Each row of the table is one of 8 sheets that contain chlorine. The columns give band gap, maximum atomic spin moment and layer spacing, calculated with PBE+D3(BJ) and the program GPAW.

| crystal | form | band gap (eV) | max. spin moment of an atom (μB) | layer spacing (Å) |
|---|---|---|---|---|
| NiCl2 | 3 layers | 1.09 | 1.5 | 5.7454 |
| Li2ReCl6 | 2 layers | 1.14 | 2.2 | 5.7970 |
| TiRhCl6 | 2 layers | 0.18 | 0.5 | 5.8999 |
| NiBrCl | turned 180°, Cl over Cl | 0.45 | 1.4 | 5.9151 |
| Fe2AsCl | 2 layers | 0.00 | 2.3 | 6.0338 |
| NiICl | 2 layers | 0.00 | 1.3 | 6.0912 |
| MnZnPCl | 3 layers | 0.00 | 4.1 | 6.5567 |
| ScCuAsCl | 2 layers | 0.00 | 0.3 | 7.0159 |

The largest layer spacing in the table belongs to ScCuAsCl, at 7.0159 Å. The smallest belongs to NiCl2, at 5.7454 Å. The band gap and the layer spacing are roughly opposed here. A larger band gap generally comes with a smaller layer spacing. An example against the trend is Li2ReCl6 compared with NiCl2. With 1.14 eV against 1.09 eV, Li2ReCl6 has the larger band gap. Its layer spacing, however, is larger: 5.7970 Å against 5.7454 Å.